Density of states near the Fermi level and mean nearest-neighbour distance across crystals of space group I4/mmm

Below you'll find density of states near the Fermi level and mean nearest-neighbour distance for 10 crystals of space group I4/mmm. These are calculated values (vdW-DF-cx, run in SIESTA). The mean atomic mass isn't a calculated result. It follows directly from the formula.

| crystal | DOS within 0.2 eV of the Fermi level (states/eV per atom) | mean atomic mass (u) | mean nearest-neighbour distance (Å) |
|---|---|---|---|
| LaNi2Ge2 | 0.814 | 80 | 2.5459 |
| BiI2 | 0.608 | 154 | 3.3768 |
| SbI2 | 0.578 | 125 | 3.3260 |
| Nb2Se5 | 0.525 | 83 | 2.4474 |
| YPd2Si2 | 0.487 | 72 | 2.5352 |
| Nb2S5 | 0.449 | 49 | 2.3224 |
| CdAg2 | 0.283 | 109 | 2.8504 |
| Zr2HfCN2 | 0.256 | 67 | 2.2854 |
| Pb4Bi2O | 0.233 | 180 | 2.7675 |
| AlAu2 | 0.229 | 140 | 2.7420 |

The density of states near the Fermi level ranges from 0.229 states/eV per atom for AlAu2 up to 0.814 states/eV per atom for LaNi2Ge2. There's no clear trend linking the density of states near the Fermi level to the mean nearest-neighbour distance among these crystals. A similar mean nearest-neighbour distance doesn't mean a similar density of states near the Fermi level here. LaNi2Ge2 and YPd2Si2 have 2.5459 Å and 2.5352 Å, but 0.814 states/eV per atom and 0.487 states/eV per atom.